Crystals that contain silicon: band gaps

For 10 crystals that contain silicon, the band gaps listed here come from calculations with PBE, carried out in Quantum ESPRESSO. One column stands apart: the mean atomic mass is read off the formula, not obtained from the calculations.

| crystal | structure | mean atomic mass (u) | band gap (eV) |
|---|---|---|---|
| TiSiC2 | Cm | 24.99 | 0.991 |
| Co2SiGe | C2/m | 54.65 | 0.000 |
| Mg3ZnSi4N8 | R-3m | 22.67 | 2.596 |
| LaSi2 | P4_332 | 65.03 | 0.000 |
| VOs2Si | Heusler | 114.87 | 0.000 |
| Zr3SiO8 | P2/m | 35.81 | 2.638 |
| W2MoSi6 | C222 | 70.24 | 0.000 |
| SiGeO4 | Pc | 27.45 | 4.027 |
| Si9Sn5 | R3m | 60.45 | 0.000 |
| Si3PbO8 | Cmmm | 34.95 | 1.535 |

As a rule, crystals with a larger band gap here have a lower mean atomic mass, though the pattern is not without exceptions. Zr3SiO8 and TiSiC2 go against the tendency: Zr3SiO8 has the larger band gap of the two (2.638 eV against 0.991 eV), while its mean atomic mass is higher (35.81 u against 24.99 u).

The same kind of departure appears for SiGeO4 and Mg3ZnSi4N8. Here SiGeO4 is the crystal with the larger band gap, at 4.027 eV rather than 2.596 eV, but its mean atomic mass, 27.45 u, is higher than the 22.67 u of Mg3ZnSi4N8. The 3 crystals in the table that contain oxygen have a mean band gap of 2.733 eV, compared with 0.512 eV for the rest.